**Point defects in crystals that contain magnesium: outward shift of the neighbours and gap between filled and empty levels**

Below, the table shows the outward shift of the neighbours and gap between filled and empty levels of 18 point defects in crystals that contain magnesium, as we calculate them with r2SCAN in the unnamed code.

```
crystal     crystal structure                                             defect  mean outward shift of neighbours (Å)  gap between filled and empty levels (eV)
MgZn5Te3S3                 Pm  Zn-on-Te antisite (site 1 of 3), cell of 24 atoms                                −0.081                                      0.00
MgCdSe2                   R3m                Se-on-Mg antisite, cell of 28 atoms                                 0.113                                      1.55
Mg7ZnO8                  Cmmm  Zn-on-Mg antisite (site 4 of 4), cell of 64 atoms                                 0.024                                      4.41
MgTiO3                      –         Ti-on-Mg antisite, sheet, cell of 30 atoms                                −0.106                                      0.00
Mg2TeS                   P3m1                        S vacancy, cell of 35 atoms                                −0.093                                      1.83
Mg7ZnS8                  Cmmm          S vacancy (site 2 of 3), cell of 31 atoms                                −0.106                                      2.23
Mg2TiGeO6                  R3  Ti-on-Mg antisite (site 2 of 2), cell of 40 atoms                                −0.032                                      0.00
Sr2MgWO6                 I4/m                 W-on-Mg antisite, cell of 40 atoms                                −0.055                                      0.00
MgZn7O8                  Amm2          O vacancy (site 1 of 5), cell of 31 atoms                                −0.195                                      2.13
MgZnSn2O6                  R3  Zn-on-Sn antisite (site 2 of 2), cell of 40 atoms                                −0.011                                      0.12
MgZnSiO4                 Imma                Si-on-Mg antisite, cell of 28 atoms                                 0.014                                      1.29
MgCd5S6                  P3m1         Cd vacancy (site 5 of 5), cell of 47 atoms                                −0.083                                      0.00
MgS                 rock salt                       Mg vacancy, cell of 31 atoms                                 0.069                                      0.00
MgH2                   rutile                       Mg vacancy, cell of 47 atoms                                 0.054                                      0.00
MgZnO2                 Pmc2_1                       Mg vacancy, cell of 31 atoms                                 0.268                                      0.02
Mg2SiSnN4                  Pc          N vacancy (site 1 of 4), cell of 31 atoms                                 0.101                                      0.63
MgZn2O3                  P3m1          O vacancy (site 5 of 6), cell of 35 atoms                                −0.084                                      1.32
MgPbTeSe                  R3m                Te-on-Pb antisite, cell of 28 atoms                                 0.047                                      0.71
```

Sorting the crystals by gap between filled and empty levels does not bring the outward shift of the neighbours into any clear order.